For 11 crystals that contain potassium I have computed the volume per atom, effective electron mass and effective hole mass with PBEsol, using the unnamed code. The results are collected in the table below.

```json
[
  {"crystal": "KAuRe2O8", "structure": "I-4", "volume per atom (Å³)": 14.95, "electron mass (mₑ)": 0.7, "hole mass (mₑ)": 4.0},
  {"crystal": "K2Ag4IBrCl4", "structure": "Pm", "volume per atom (Å³)": 28.99, "electron mass (mₑ)": 0.4, "hole mass (mₑ)": 3.3},
  {"crystal": "KMgScN2", "structure": "P-4m2", "volume per atom (Å³)": 18.85, "electron mass (mₑ)": 0.4, "hole mass (mₑ)": 1.6},
  {"crystal": "K2SeS2", "structure": "Cmc2_1", "volume per atom (Å³)": 26.53, "electron mass (mₑ)": 0.6, "hole mass (mₑ)": 1.3},
  {"crystal": "KAgGeO3", "structure": "C2/c", "volume per atom (Å³)": 15.25, "electron mass (mₑ)": 0.4, "hole mass (mₑ)": 1.0},
  {"crystal": "KZnInH6", "structure": "P-6m2", "volume per atom (Å³)": 14.88, "electron mass (mₑ)": 0.5, "hole mass (mₑ)": 1.0},
  {"crystal": "K4I2BrCl", "structure": "I4/mmm", "volume per atom (Å³)": 33.50, "electron mass (mₑ)": 0.3, "hole mass (mₑ)": 0.7},
  {"crystal": "KNaAlGaTe4", "structure": "I222", "volume per atom (Å³)": 29.45, "electron mass (mₑ)": 0.3, "hole mass (mₑ)": 0.5},
  {"crystal": "K2AgSbCl6", "structure": "Fm-3m", "volume per atom (Å³)": 28.80, "electron mass (mₑ)": 0.4, "hole mass (mₑ)": 0.3},
  {"crystal": "KLuCdH6", "structure": "P3m1", "volume per atom (Å³)": 10.61, "electron mass (mₑ)": 0.4, "hole mass (mₑ)": 0.3},
  {"crystal": "KTlPb2I6", "structure": "P4/mmm", "volume per atom (Å³)": 47.95, "electron mass (mₑ)": 0.2, "hole mass (mₑ)": 0.1}
]
```

The volume per atom ranges from 10.61 Å³ for KLuCdH6 to 47.95 Å³ for KTlPb2I6. I find that effective electron mass and volume per atom tend to move in opposite directions: where the effective electron mass is larger, the volume per atom is usually smaller. I note an exception in K2SeS2 and KLuCdH6. Although K2SeS2 has a larger effective electron mass (0.6 mₑ) than KLuCdH6 (0.4 mₑ), its volume per atom of 26.53 Å³ is larger than the 10.61 Å³ found for KLuCdH6. Averaged over the 3 crystals that contain iodine, the volume per atom is 36.81 Å³. For the remaining crystals the mean is 19.91 Å³.